Calculated values of the mean nearest-neighbour distance and effective electron mass are reported for 8 crystals of four elements. All calculations were performed with the unnamed code at the r2SCAN+D4 level.

```
crystal,structure,mean nearest-neighbour distance (Å),electron mass (mₑ)
InAg2BS4,I-4,2.1578,0.20
Al5Ga3Sb4As4,Cm,2.5161,0.20
Bi8Te3SeO8,C2/m,2.5329,0.16
Zn2AlAgO4,I-42m,1.8858,0.27
Bi8TeSe3O8,C2/m,2.5084,0.18
Bi3SbTe3Se3,R3m,2.9797,0.19
AlGaIn2O6,Cm,1.9400,0.25
Zn2GaAgS4,I-42m,2.3199,0.19
```

A larger effective electron mass is generally accompanied by a smaller mean nearest-neighbour distance, although the trend is not strict. One counterexample is found in Al5Ga3Sb4As4, whose effective electron mass is larger than that of Zn2GaAgS4 (0.20 mₑ against 0.19 mₑ) while its mean nearest-neighbour distance is larger (2.5161 Å against 2.3199 Å). The largest mean nearest-neighbour distance is found for Bi3SbTe3Se3 (2.9797 Å), the smallest for Zn2AlAgO4 (1.8858 Å).